For this entry we calculated the ionisation energy, electron affinity and band gap of 7 films that contain arsenic, using PBE+D3 as implemented in VASP 6.6.1. The atomic positions and cell shapes used here were obtained earlier with r2SCAN.

| crystal | crystal structure | film | ionisation energy (eV) | electron affinity (eV) | band gap (eV) |
|---|---|---|---|---|---|
| Al2GaSbAs2(100) | I-4m2 | 8.4 Å | 4.86 | 4.045 | 0.816 |
| AlIn2SbAs2(100) | Imm2 | 6.5 Å | 4.86 | 4.540 | 0.315 |
| In2AsP(001) | P2_13 | 11.1 Å | 4.91 | 4.358 | 0.551 |
| AlGa2As3(010) | Imm2 | 18.1 Å | 5.05 | 4.155 | 0.898 |
| GaB2As3(100) | Imm2 | 7.2 Å | 5.02 | 4.567 | 0.451 |
| KHgAs(11-20) | P6_3/mmc | 9.0 Å | 3.82 | 3.052 | 0.764 |
| KAg2AsO4(100) | I-42m | 14.7 Å | 5.24 | 4.723 | 0.517 |

- Where the electron affinity is larger, the band gap is usually smaller.
- An exception to watch for is AlGa2As3(010). Its electron affinity of 4.155 eV is above the 3.052 eV of KHgAs(11-20), and still its band gap (0.898 eV) is larger than that of KHgAs(11-20) (0.764 eV).
- The band gap ranges from 0.315 eV for AlIn2SbAs2(100) up to 0.898 eV for AlGa2As3(010).
- Split the table in two: the 3 crystals that contain gallium average 0.722 eV in band gap, and the rest average 0.537 eV.